We calculated the density, density of states near the Fermi level and mean nearest-neighbour distance of 12 crystals of three elements with r2SCAN in the unnamed code. The table collects the results. Mean atomic masses are obtained from the formulas alone and are not results of the calculations.

```
crystal	density (g/cm³)	DOS within 0.2 eV of the Fermi level (states/eV per atom)	mean atomic mass (u)	mean nearest-neighbour distance (Å)
MgVN2 (P3m1)	4.147	0.336	25.8	1.9937
HfMo3N4 (I4/mmm)	10.345	0.635	65.3	2.1667
Co2IrSi6 (P-3m1)	6.598	0.285	53.2	2.2958
TaAlN (P4/nmm)	9.367	0.365	74.0	2.3084
Zn2Ni5Cu (I4/mmm)	9.102	0.770	61.0	2.4933
Sc2AlSi2 (Immm)	3.285	0.472	34.6	2.5761
ZrPtSi2 (Pmn2_1)	9.060	0.264	85.6	2.5805
ZrAlNi2 (Heusler)	6.950	0.771	58.9	2.6343
NiAg2Sn (P4/nmm)	9.828	0.423	98.3	2.7128
Pd3GePb2 (R-3m)	11.656	0.445	134.4	2.7141
AgAu2Pt3 (C2)	18.497	0.616	181.2	2.7916
InAuSn (C2/m)	9.961	0.360	143.5	2.8465
```

A larger mean nearest-neighbour distance mostly goes with a higher mean atomic mass. One exception is Sc2AlSi2, whose mean nearest-neighbour distance (2.5761 Å) is larger than that of HfMo3N4 (2.1667 Å) while its mean atomic mass (34.6 u) is lower than that of HfMo3N4 (65.3 u). The mean nearest-neighbour distance ranges from 1.9937 Å for MgVN2 to 2.8465 Å for InAuSn.